For this exercise we computed the maximum zone-centre phonon frequency without LO shift, minimum optical phonon frequency and net spin moment per atom of 7 crystals of three elements with PBE, using the unnamed code, and collected the results in the following table.

| crystal | structure | max. phonon at Γ, no LO shift (cm⁻¹) | min. optical phonon at Γ (cm⁻¹) | net moment per atom (μB) |
|---|---|---|---|---|
| CrWO6 | P4/mmm | 836.35 | -563.42 | 0.0 |
| Fe2Co3Pt | Cmmm | 279.89 | -46.86 | 1.9 |
| CrAgS2 | R3m | 362.13 | 30.23 | 0.8 |
| CuSeO4 | Cmcm | 798.47 | 32.22 | 0.2 |
| In2CuO4 | spinel | 509.76 | 73.47 | 0.1 |
| LaCrO3 | Pnma | 641.72 | 82.79 | 0.6 |
| TiNbO4 | P-42_1m | 631.06 | 105.80 | 0.1 |

As for the net spin moment per atom, the two ends of the range are marked by Fe2Co3Pt with 1.9 μB and by CrWO6 with 0.0 μB. Crystals with a larger net spin moment per atom tend to have a lower maximum zone-centre phonon frequency without LO shift. You can see an exception in LaCrO3 and In2CuO4: LaCrO3 has the larger net spin moment per atom of the two, 0.6 μB compared with 0.1 μB, and still its maximum zone-centre phonon frequency without LO shift (641.72 cm⁻¹) is higher than that of In2CuO4 (509.76 cm⁻¹). The phonon table follows the common convention of printing imaginary frequencies as negative numbers. A structure with one or more of them is not stable in the form that was calculated.